Crystals with the cubic perovskite structure, calculated elastic constant C11, lattice parameter a and longitudinal speed of sound

For 13 crystals with the cubic perovskite structure, the elastic constant C11, lattice parameter a and longitudinal speed of sound were calculated with SevenNet-l3i5 in SevenNet. The values are given below.

```
crystal  C11 (GPa)  a (Å)  longitudinal speed of sound (km/s)
RbPbI3          45  6.358                                2.63
KPbCl3          49  5.696                                3.19
HfGeO3         338  4.089                                5.99
BaRuO3         247  4.064                                6.00
SrHfO3         339  4.141                                6.32
BaGeO3         231  3.988                                6.38
GeSnO3         295  4.034                                6.55
InCoO3         333  3.710                                6.84
LiMgF3         138  3.909                                6.91
AlInO3         295  3.716                                7.07
BaSiO3         246  3.838                                7.29
TiGeO3         355  3.881                                8.07
YAlO3          336  3.719                                8.28
```

The longitudinal speed of sound of YAlO3, 8.28 km/s, is the highest longitudinal speed of sound in the table. At the other end stands RbPbI3 with 2.63 km/s. The longitudinal speed of sound and the lattice parameter a tend to move in opposite directions.

Against the tendency, the lattice parameter a of TiGeO3 is larger than that of InCoO3 (3.881 Å against 3.710 Å), although TiGeO3 has the higher longitudinal speed of sound (8.07 km/s against 6.84 km/s). Mean longitudinal speed of sound: 6.88 km/s for the 10 crystals that contain oxygen, 4.24 km/s for all others.